Here you find 11 crystals that contain mercury with their mean nearest-neighbour distance and density, all calculated with r2SCAN using GPAW 26.7.0.

| crystal | mean nearest-neighbour distance (Å) | density (g/cm³) |
|---|---|---|
| Hg5SeS4 (Cm) | 2.582 | 7.456 |
| K2HgO2 (I4/mmm) | 2.242 | 4.866 |
| CdCu4HgSn2Te8 (Amm2) | 2.641 | 6.276 |
| Hg3P2 (Pn-3m) | 2.734 | 8.756 |
| Hg6Te3Se2S (P3m1) | 2.711 | 7.676 |
| Cd2HgTeS2 (P3m1) | 2.599 | 5.957 |
| Cd2Hg2SeS3 (Pmm2) | 2.566 | 6.239 |
| Hg5Te4Se (Imm2) | 2.776 | 7.712 |
| Hg2S (Pn-3m) | 2.625 | 6.459 |
| Cu2HgSnTe4 (Fmm2) | 2.643 | 6.561 |
| Na2HgO2 (I4/mmm) | 2.122 | 6.005 |

A higher density tends to come with a larger mean nearest-neighbour distance here, although the pattern is not strict. There are exceptions, such as Hg5SeS4 and CdCu4HgSn2Te8: Hg5SeS4 has the higher density (7.456 g/cm³ against 6.276 g/cm³), yet its mean nearest-neighbour distance is smaller (2.582 Å against 2.641 Å).

The same happens with Cd2Hg2SeS3 and Cd2HgTeS2. Although the density of Cd2Hg2SeS3 is higher than that of Cd2HgTeS2 (6.239 g/cm³ and 5.957 g/cm³), the mean nearest-neighbour distance of Cd2Hg2SeS3 is smaller: 2.566 Å compared with 2.599 Å. Of all entries, Hg3P2 has the highest density, at 8.756 g/cm³, and K2HgO2 the lowest, at 4.866 g/cm³.

Keep in mind that these calculations say nothing about whether each crystal can actually be made. Some are known only on paper.